Table of work function and density of states near the Fermi level for films with (110) faces that contain iridium

Listed below are 8 films with (110) faces that contain iridium. For each, the work function and density of states near the Fermi level were obtained by calculation with PBE in SIESTA 5.4.2. The geometries on which these values rest were obtained by relaxation with PBEsol.

| crystal | crystal structure | film | work function (eV) | DOS within 0.2 eV of the Fermi level (states/eV per atom) |
|---|---|---|---|---|
| IrO2(110) | Pa-3 | 3.4 Å | 4.876 | 0.32 |
| AlIr(110) | CsCl type | 8.5 Å | 4.923 | 0.41 |
| LaIrP(110) | I4_1md | 7.3 Å | 3.153 | 0.48 |
| ZnAlIr4B4(110) | C2/m | 5.7 Å | 4.242 | 0.57 |
| CaHfZnIr(110) | F-43m | 7.0 Å | 2.872 | 0.60 |
| Mn2AuIr(110) | P4/mmm | 4.0 Å | 4.391 | 0.85 |
| ZnIrRuSn(110) | P4mm | 6.6 Å | 4.543 | 0.95 |
| Co3IrRu(110) | I4mm | 7.4 Å | 4.707 | 1.40 |

With respect to the density of states near the Fermi level, the extremes are Co3IrRu(110) at 1.40 states/eV per atom and IrO2(110) at 0.32 states/eV per atom. A relation between the density of states near the Fermi level and the work function is not apparent from these data.